The volume per atom, elastic constant C33, Debye temperature and elastic constant C13 shown below for 7 crystals of space group P3_221 were calculated with PBEsol, with every run done in VASP.

| crystal | volume per atom (Å³) | C33 (GPa) | elastic Debye temperature (K) | C13 (GPa) |
|---|---|---|---|---|
| S | 24.91 | 120.11 | 201.82 | 7.03 |
| AlAsO4 | 13.90 | 83.68 | 367.89 | 16.59 |
| Se | 24.04 | 103.41 | 216.65 | 28.62 |
| HgTe | 29.93 | 56.31 | 137.15 | 25.81 |
| SiS2 | 20.98 | 112.47 | 318.11 | 14.46 |
| Te | 32.02 | 88.37 | 196.02 | 33.77 |
| AlNO4 | 9.82 | 213.70 | 545.84 | 51.50 |

In this set, a higher Debye temperature generally comes with a smaller volume per atom, although the relation is not strict. The rule does not hold for every pair. Although Te has the higher Debye temperature (196.02 K, compared with 137.15 K for HgTe), its volume per atom of 32.02 Å³ is larger than the 29.93 Å³ of HgTe. AlNO4 and Te mark the lower and upper limits of the volume per atom, with 9.82 Å³ and 32.02 Å³ respectively.